The table lists Fermi velocity, maximum atomic spin moment and degree of spin polarisation near the Fermi level for 6 crystals of the CsCl type. All values were calculated with PBEsol in FLEUR. The structures used here come from an earlier relaxation with LDA.

```
crystal  mean Fermi velocity (×10⁵ m/s)  max. spin moment of an atom (μB)  degree of spin polarisation (%)
FePt                              3.243                               2.9                               81
FePd                              2.852                               3.0                               84
FeNi                              2.617                               2.6                               79
TmHg                              0.908                               1.3                               87
TmCd                              0.894                               1.3                               85
TmZn                              0.843                               1.3                               86
```

The maximum atomic spin moment and the Fermi velocity tend to rise together in this table. Compare FePd with FePt. The maximum atomic spin moment of FePd is larger: 3.0 μB against 2.9 μB. The Fermi velocity of FePd is lower: 2.852 ×10⁵ m/s against 3.243 ×10⁵ m/s. The 3 crystals that contain iron have a mean maximum atomic spin moment of 2.8 μB. For the others the mean is 1.3 μB.